Calculated defect formation energy and outward shift of the neighbours for aluminium vacancies

Each row is one of 13 aluminium vacancies. The defect formation energy and outward shift of the neighbours come from calculations with PET-OMat-S. The program was UPET.

```
crystal     crystal structure                                                       defect  defect formation energy (eV)  mean outward shift of neighbours (Å)
Al2GaBAs4                  Cm                   Al vacancy (site 2 of 2), cell of 31 atoms                         2.806                                -0.222
Al4InSb5                  R3m                   Al vacancy (site 3 of 4), cell of 29 atoms                         2.428                                -0.175
Al2GaSb3                 P3m1                   Al vacancy (site 2 of 2), cell of 23 atoms                         2.268                                -0.169
Al5Co                    P2/m        Al vacancy (next to 10 Al and 2 Co), cell of 35 atoms                         0.402                                -0.148
Al8Cu2PtRu               C222  Al vacancy (next to 11 Al, 2 Cu and 2 Pt), cell of 35 atoms                         0.876                                -0.018
AlN                  P6_3/mmc                                 Al vacancy, cell of 47 atoms                         8.230                                 0.087
Sc2Al2InN5               R-3m                                 Al vacancy, cell of 39 atoms                         7.159                                 0.118
AlGaO3                    R-3                                 Al vacancy, cell of 39 atoms                        11.546                                 0.221
GaAlN2                   P3m1                   Al vacancy (site 1 of 3), cell of 47 atoms                         8.455                                 0.224
Al3P2N                   P3m1           Al vacancy (next to 3 N and 1 P), cell of 23 atoms                         4.458                                 0.230
InAlN2                  I-42d                                 Al vacancy, cell of 31 atoms                         9.278                                 0.318
AlGaIn2N4                  Pm                                 Al vacancy, cell of 31 atoms                         8.990                                 0.328
AlGaInN3                 P3m1                   Al vacancy (site 2 of 2), cell of 35 atoms                         7.906                                 0.438
```

Here outward shift of the neighbours and defect formation energy mostly rise together. A larger outward shift of the neighbours usually comes with a higher defect formation energy. The Al vacancy in AlGaInN3 is an exception. Its outward shift of the neighbours is larger than that of the Al vacancy in AlGaO3 (0.438 Å against 0.221 Å). Yet its defect formation energy is lower: 7.906 eV against 11.546 eV. Of all the crystals here, the Al vacancy in AlGaInN3 has the largest outward shift of the neighbours: 0.438 Å. At the other end sits the Al vacancy in Al2GaBAs4, with -0.222 Å.

The defect energies are for neutral defects. Atoms added or removed come from, or go to, the pure elements.